Each row of the table is one of 11 crystals that contain phosphorus, and the columns give the formation energy and density. These values were obtained by calculation with PET-OMat-S in UPET.

| crystal | structure | formation energy (eV/atom) | density (g/cm³) |
|---|---|---|---|
| CaRu2P2 | I4/mmm | -0.91 | 6.19 |
| HfNi4P2 | P4_2/mnm | -0.78 | 9.29 |
| Ti2CoAuP2 | Pmn2_1 | -0.70 | 8.07 |
| LuTaP2Cl2 | R-3m | -0.60 | 6.31 |
| Ta2Au2P3Cl3 | Amm2 | -0.46 | 8.02 |
| Al2GaP2N | P3m1 | -0.44 | 3.13 |
| NaZnP | P4/nmm | -0.42 | 3.46 |
| VNiP | half-Heusler | -0.30 | 5.78 |
| B4P3N | P-43m | -0.29 | 3.04 |
| Ga2In3As2P3 | Cm | -0.27 | 4.78 |
| Mg3Cu3P4 | P-43m | -0.19 | 3.57 |

As a rough rule, crystals with a higher density tend to have a lower formation energy. Ga2In3As2P3 and Al2GaP2N run against this tendency. Ga2In3As2P3 has the higher density of the two (4.78 g/cm³ and 3.13 g/cm³), while its formation energy is higher (-0.27 eV/atom and -0.44 eV/atom).

It is worth remembering that not all of these crystals may be possible to make. Calculations like these cannot tell us that, and some exist only on paper.